In this section we look at 11 crystals that contain silicon, whose band gaps were calculated with AM05 in Quantum ESPRESSO 7.5 and are given in the table below. The geometries entering these calculations come from a prior relaxation with r2SCAN. The mean atomic mass in the table is not a result of the calculations but follows directly from the formula.

| crystal | structure | mean atomic mass (u) | band gap (eV) |
|---|---|---|---|
| TaVSi4 | C2/m | 57 | 0.000 |
| NbSi | Cmmm | 60 | 0.000 |
| Pd3PtSi4 | R3 | 78 | 0.000 |
| VMoSiGe3 | Cm | 65 | 0.000 |
| W3MoSi6Ge2 | Pm | 80 | 0.000 |
| Si5Ge | P-6m2 | 36 | 0.309 |
| SiSn5C6 | P31m | 58 | 1.462 |
| HfIn4Si2GeO14 | Cm | 45 | 2.457 |
| In2SiGeO7 | Cm | 40 | 2.477 |
| TaAlSiGeO8 | I-4m2 | 36 | 3.717 |
| Al2SiGeO7 | Cm | 24 | 3.736 |

Splitting the table into the 4 crystals that contain oxygen and those that do not, we find mean values of the band gap of 3.097 eV and 0.253 eV respectively. In most cases, a crystal with a higher mean atomic mass has a smaller band gap, though this should be read as a tendency rather than a strict rule. HfIn4Si2GeO14 is one case that doesn't fit. Its mean atomic mass of 45 u is higher than the 36 u of Si5Ge. Its band gap of 2.457 eV is larger than the 0.309 eV of Si5Ge. The band gaps obtained with AM05 generally fall below the measured ones.